All 12 silver vacancies in the table were run through Quantum ESPRESSO with PBEsol to obtain their defect formation energy and density of states near the Fermi level.

| crystal | crystal structure | defect | defect formation energy (eV) | DOS within 0.4 eV of the Fermi level (states/eV per atom) |
|---|---|---|---|---|
| SrAg4SbAs | R3m | Ag vacancy (6-fold site), cell of 27 atoms | 0.3 | 0.177 |
| BaAg4Sb2 | R-3m | Ag vacancy (7-fold site), cell of 27 atoms | 0.4 | 0.209 |
| Ag3Au5 | I4/mmm | Ag vacancy (next to 4 Ag and 8 Au), cell of 31 atoms | 0.7 | 0.271 |
| CdAg | CsCl type | Ag vacancy, cell of 31 atoms | 0.5 | 0.282 |
| LiAg3 | P6_3/mmc | Ag vacancy, cell of 23 atoms | 0.9 | 0.284 |
| AlCu6Ag7 | Pm | Ag vacancy (next to 8 Ag, 2 Al and 2 Cu), cell of 27 atoms | 0.8 | 0.305 |
| Ag3Au | P-6m2 | Ag vacancy (next to 9 Ag and 3 Au), cell of 35 atoms | 0.9 | 0.315 |
| AlAg | P3m1 | Ag vacancy (site 1 of 4), cell of 31 atoms | 1.0 | 0.343 |
| Na3In2Ag | Fd-3m | Ag vacancy, cell of 23 atoms | 0.8 | 0.353 |
| In4CuAg | I422 | Ag vacancy, cell of 23 atoms | 0.5 | 0.419 |
| ScAlAg2 | Heusler | Ag vacancy, cell of 31 atoms | 1.0 | 0.430 |
| AgW3 | Cu3Au type | Ag vacancy, cell of 31 atoms | 4.3 | 0.614 |

Looking down the defect formation energy column, the values run from 0.3 eV for the Ag vacancy in SrAg4SbAs to 4.3 eV for the Ag vacancy in AgW3. Sorting by density of states near the Fermi level roughly sorts by defect formation energy as well, with a higher density of states near the Fermi level usually meaning a higher defect formation energy. Compared with the Ag vacancy in LiAg3, the Ag vacancy in In4CuAg has a higher density of states near the Fermi level, 0.419 states/eV per atom against 0.284 states/eV per atom, and nevertheless a lower defect formation energy, 0.5 eV against 0.9 eV. These are neutral defects, with energies given for exchange of atoms with the pure elements.